The table lists 9 crystals that contain rhodium with their volume per atom and density, calculated with LDA in GPAW 26.7.0.

| crystal | structure | volume per atom (Å³) | density (g/cm³) |
|---|---|---|---|
| RhB | NiAs type | 9.82 | 9.618 |
| CoRh | R-3m | 11.83 | 11.354 |
| Al3NiRhIr | P4mm | 12.52 | 9.614 |
| VRh3 | Cu3Au type | 13.01 | 11.480 |
| RhRu2 | C2/c | 13.09 | 12.903 |
| TiAl5Rh | P4/mmm | 15.51 | 4.369 |
| ZrRh | CsCl type | 16.83 | 9.577 |
| RhPb | CsCl type | 17.91 | 14.377 |
| KRh2P2 | I4/mmm | 18.73 | 5.440 |

The density ranges from 4.369 g/cm³ for TiAl5Rh to 14.377 g/cm³ for RhPb. The volume per atom does not follow the density in any clear way here. Mean atomic mass in u, divided by volume per atom in Å³ and multiplied by 1.6605, gives the density in g/cm³. Al3NiRhIr and ZrRh show that a similar density need not mean a similar volume per atom. The densities are 9.614 g/cm³ and 9.577 g/cm³, the volumes per atom 12.52 Å³ and 16.83 Å³.